## Calculated formation energy, shear modulus and elastic constant C12 for crystals of space group P-4m2

UPET was used to calculate formation energy, shear modulus and elastic constant C12 at the PET-OMat-S+D3(BJ) level for 10 crystals of space group P-4m2, and the table reports the values obtained. The column for mean atomic mass is derived from the composition alone.

```
crystal     formation energy (eV/atom)  shear modulus (GPa)  C12 (GPa)  mean atomic mass (u)
YInN2                          -0.8060                31.20       68.9                    58
Zn2SeS                         -0.7571                30.67       31.9                    60
ZnHgI4                         -0.6981                 6.91        3.2                   129
Al3CuP2Se2                     -0.5703                36.90       37.2                    46
Al4AsP3                        -0.5319                44.33       35.0                    34
Ga3InN4                        -0.4394                89.18       46.9                    48
Ga3InP4                        -0.3341                42.11       29.3                    56
Ga3InAs4                       -0.2452                32.79       27.4                    78
GaIn5P6                        -0.2109                33.04       29.5                    69
Ga3InSb4                       -0.0626                25.23       21.3                   101
```

The largest value of elastic constant C12 is found for YInN2, the smallest for ZnHgI4. The two values are 68.9 GPa and 3.2 GPa. Mean atomic mass and elastic constant C12 tend to move in opposite directions in this table. The tendency does not hold for YInN2 compared with Al4AsP3. Although the mean atomic mass of YInN2 is higher (58 u against 34 u), its elastic constant C12, 68.9 GPa, is higher than the 35.0 GPa of Al4AsP3. Another exception occurs for Zn2SeS relative to Ga3InP4. Mean atomic mass: 60 u for Zn2SeS, 56 u for Ga3InP4, so the mean atomic mass of Zn2SeS is higher. Elastic constant C12: 31.9 GPa for Zn2SeS, 29.3 GPa for Ga3InP4, so the elastic constant C12 of Zn2SeS is higher.